The transverse speed of sound, elastic constant C11 and mean nearest-neighbour distance given here for 6 crystals that contain lithium were obtained by calculation, using AM05 as implemented in Quantum ESPRESSO. The mean atomic mass in the table is not a result of the calculations. It follows directly from the chemical formula.

| crystal | structure | transverse speed of sound (km/s) | C11 (GPa) | mean atomic mass (u) | mean nearest-neighbour distance (Å) |
|---|---|---|---|---|---|
| Li2AlPd | F-43m | 2.74 | 95 | 36.82 | 2.6155 |
| LiScRhSb | F-43m | 2.97 | 170 | 69.14 | 2.7538 |
| CaLiP | P-62m | 4.33 | 95 | 26.00 | 2.7427 |
| LiPt | CsCl type | 2.02 | 170 | 101.01 | 2.5153 |
| Li2AlPt | F-43m | 2.37 | 117 | 58.99 | 2.5950 |
| LiYRhSb | F-43m | 2.74 | 162 | 80.13 | 2.8424 |

In most cases, a crystal whose elastic constant C11 is higher also has a mean atomic mass that is higher, although there are exceptions. Not every pair follows the trend. LiScRhSb, whose elastic constant C11 is higher than that of LiYRhSb (170 GPa versus 162 GPa), has a mean atomic mass of 69.14 u, which is lower than the 80.13 u found for LiYRhSb.